This table lists outward shift of the neighbours, maximum gap near the Fermi level and maximum shift of a host atom for 10 point defects in crystals that contain indium, all calculated with LDA in the unnamed plane-wave code.

```
crystal          crystal structure                                               defect  mean outward shift of neighbours (Å)  max. gap near the Fermi level (eV)  max. shift of a host atom (Å)
ScAlGaInO6                      R3                  Al-on-In antisite, cell of 40 atoms                                -0.165                                3.51                           0.22
NaInW2O8                        P2            W vacancy (4-fold site), cell of 23 atoms                                -0.215                                2.86                           1.19
InPS4                          I-4                          S vacancy, cell of 29 atoms                                -0.257                                1.92                           0.66
AlInO3                         R3c                          O vacancy, cell of 39 atoms                                -0.025                                1.72                           0.40
InGaZnO4                       R3m                         Ga vacancy, cell of 27 atoms                                 0.168                                1.54                           0.43
Sc3Al3GaIn4BN12                 P3           In vacancy (site 3 of 4), cell of 23 atoms                                 0.013                                0.82                           0.13
Ga2In3As2P3                   Imm2           Ga vacancy (next to 4 P), cell of 29 atoms                                -0.145                                0.43                           0.20
Sc3InN4                       Pmmm            N vacancy (site 2 of 3), cell of 31 atoms                                 0.026                                0.26                           0.14
In3AsP2                       P3m1  In vacancy (next to 3 As and 1 P), cell of 23 atoms                                -0.364                                0.24                           0.38
In4SeS5                         C2                   S-on-Se antisite, cell of 40 atoms                                -0.068                                0.23                           0.10
```

- Of all the crystals listed, the Al-on-In antisite in ScAlGaInO6 comes out with the largest maximum gap near the Fermi level, 3.51 eV, while the S-on-Se antisite in In4SeS5 has the smallest, 0.23 eV.
- Roughly speaking, crystals with a larger maximum shift of a host atom tend to have a larger maximum gap near the Fermi level too.
- The Ga vacancy in InGaZnO4 and the Al-on-In antisite in ScAlGaInO6 don't follow the trend. The maximum shift of a host atom of the Ga vacancy in InGaZnO4 is 0.43 Å, that of the Al-on-In antisite in ScAlGaInO6 0.22 Å, yet the Ga vacancy in InGaZnO4 has the smaller maximum gap near the Fermi level: 1.54 eV against 3.51 eV.
- There's a further exception with the In vacancy in Sc3Al3GaIn4BN12 and the In vacancy in In3AsP2. The maximum shift of a host atom of the In vacancy in In3AsP2 (0.38 Å) is larger than that of the In vacancy in Sc3Al3GaIn4BN12 (0.13 Å), and yet the maximum gap near the Fermi level of the In vacancy in In3AsP2, 0.24 eV, is smaller than that of the In vacancy in Sc3Al3GaIn4BN12, 0.82 eV.
- Of the crystals listed, 4 contain oxygen. Their maximum gap near the Fermi level averages 2.41 eV, against 0.65 eV for the remaining ones.